The following table gathers calculated values of the minimum direct gap and density for 18 crystals that contain aluminium. All of them come from PBE+D3 calculations carried out in CP2K 2026.2.

| crystal | structure | minimum direct gap (eV) | density (g/cm³) |
|---|---|---|---|
| CaAlSiH | P3m1 | 1.3 | 2.337 |
| Al2GaP3 | P3m1 | 2.1 | 2.914 |
| MgAl2C2 | P-3m1 | 3.0 | 2.995 |
| SrAlSiH | P3m1 | 1.4 | 3.177 |
| GaAlP2 | P3m1 | 1.6 | 3.192 |
| GaAlP2 | R3m | 1.8 | 3.195 |
| LiAlO2 | R-3m | 6.6 | 3.430 |
| K2Al2Sb2O7 | P-3m1 | 3.5 | 3.489 |
| AlAs | wurtzite | 1.7 | 3.648 |
| AlGaInP3 | P3m1 | 0.8 | 3.770 |
| AlGaIn2S6 | P-6m2 | 0.2 | 4.068 |
| Al2GaBAs4 | Cm | 0.7 | 4.261 |
| Al2Se3 | C2/m | 0.8 | 4.306 |
| AlGa2InAs4 | P-4m2 | 0.3 | 4.885 |
| AlCuO2 | R-3m | 2.6 | 5.047 |
| GaAlN2 | P4/mmm | 2.1 | 5.739 |
| AlAgO2 | R-3m | 2.9 | 6.216 |
| LaAlO3 | I4/mcm | 3.5 | 6.459 |

In this table, the density and the minimum direct gap show no clear relation to each other. Although LiAlO2 and K2Al2Sb2O7 share nearly the same density (3.430 g/cm³ versus 3.489 g/cm³), they differ clearly in minimum direct gap, at 6.6 eV and 3.5 eV. The minimum direct gap spans a range from 0.2 eV for AlGaIn2S6 to 6.6 eV for LiAlO2.